**Density of states near the Fermi level and Fermi velocity of crystals of three elements**

We calculated the density of states near the Fermi level and Fermi velocity of 10 crystals of three elements with LDA, running the calculations in GPAW. The table gathers the results. The geometry of each crystal comes from an earlier relaxation with PBEsol, a separate method. The mean atomic mass was not calculated in the usual sense. You can get it from the formula alone.

| crystal | structure | DOS within 0.2 eV of the Fermi level (states/eV per atom) | mean atomic mass (u) | mean Fermi velocity (×10⁵ m/s) |
|---|---|---|---|---|
| Fe2CoPd | P-6m2 | 1.177 | 69.26 | 2.321 |
| TiMoN2 | P3m1 | 0.433 | 42.96 | 2.457 |
| YNbPd | I4mm | 0.901 | 96.08 | 2.589 |
| V2MnRu | P4/mmm | 0.815 | 64.47 | 2.990 |
| Ni2SeO | R-3m | 0.758 | 53.09 | 3.147 |
| PtTeSe | P3m1 | 0.341 | 133.88 | 5.307 |
| Ni2CuSn | Heusler | 0.524 | 74.91 | 6.420 |
| SiPbSb2 | P3m1 | 0.274 | 119.70 | 6.955 |
| Li2GaPd | F-43m | 0.359 | 47.51 | 8.564 |
| In2CuAg | P3m1 | 0.357 | 100.26 | 9.024 |

As a rough rule, crystals with a higher Fermi velocity tend to have a lower density of states near the Fermi level. V2MnRu and TiMoN2 run against this tendency. V2MnRu has the higher Fermi velocity of the two (2.990 ×10⁵ m/s and 2.457 ×10⁵ m/s), while its density of states near the Fermi level is higher (0.815 states/eV per atom and 0.433 states/eV per atom). We can also point to Li2GaPd and PtTeSe as an exception. The values of Fermi velocity are 8.564 ×10⁵ m/s and 5.307 ×10⁵ m/s, so Li2GaPd has the higher Fermi velocity. Its density of states near the Fermi level, though, is higher than that of PtTeSe, with 0.359 states/eV per atom against 0.341 states/eV per atom. Splitting the table helps here. Crystals that contain palladium, 3 in all, average 0.812 states/eV per atom in density of states near the Fermi level, and the rest average 0.500 states/eV per atom. Scanning the density of states near the Fermi level column, you will find the largest value for Fe2CoPd, at 1.177 states/eV per atom, and the smallest for SiPbSb2, at 0.274 states/eV per atom.